**Crystals of space group Cm that contain arsenic: calculated volume per atom, minimum direct gap, density and maximum zone-centre phonon frequency without LO shift**

The following table summarizes the volume per atom, minimum direct gap, density and maximum zone-centre phonon frequency without LO shift of 11 crystals of space group Cm that contain arsenic, as calculated with GPAW at the PBEsol level.

```
crystal      volume per atom (Å³)  minimum direct gap (eV)  density (g/cm³)  max. phonon at Γ, no LO shift (cm⁻¹)
Al2InAsP2                   22.76                     1.59              3.7                                436.34
Al4AsP3                     21.10                     1.58              2.7                                432.82
Al6As5P                     22.53                     1.57              3.5                                406.80
AlGa4As5                    23.02                     0.67              4.9                                358.60
AlIn4As2P3                  25.25                     0.57              4.8                                410.72
AlGa5As6                    23.02                     0.56              5.0                                359.06
In6AsP5                     25.71                     0.42              4.9                                334.13
In4AsP3                     25.92                     0.38              5.0                                320.54
AlGa3SbAs3                  24.33                     0.35              5.0                                341.26
Al2In3SbAs4                 27.07                     0.31              5.0                                342.52
Ga5SbAs4                    24.07                     0.20              5.3                                270.78
```

Among the crystals considered, Al2InAsP2 has the highest maximum zone-centre phonon frequency without LO shift, at 436.34 cm⁻¹, while the lowest maximum zone-centre phonon frequency without LO shift, 270.78 cm⁻¹, is obtained for Ga5SbAs4. In most cases, the minimum direct gap is larger where the maximum zone-centre phonon frequency without LO shift is higher.

Contrary to this tendency, Al2In3SbAs4 has a higher maximum zone-centre phonon frequency without LO shift than In6AsP5 (342.52 cm⁻¹ against 334.13 cm⁻¹), while its minimum direct gap is smaller (0.31 eV against 0.42 eV). Nearly the same maximum zone-centre phonon frequency without LO shift is calculated for Al6As5P (406.80 cm⁻¹) and AlIn4As2P3 (410.72 cm⁻¹), while the values of the minimum direct gap, 1.57 eV and 0.57 eV, are clearly different. When the crystals are grouped, the 8 that contain aluminium show a mean maximum zone-centre phonon frequency without LO shift of 386.01 cm⁻¹, while the remainder show 308.48 cm⁻¹.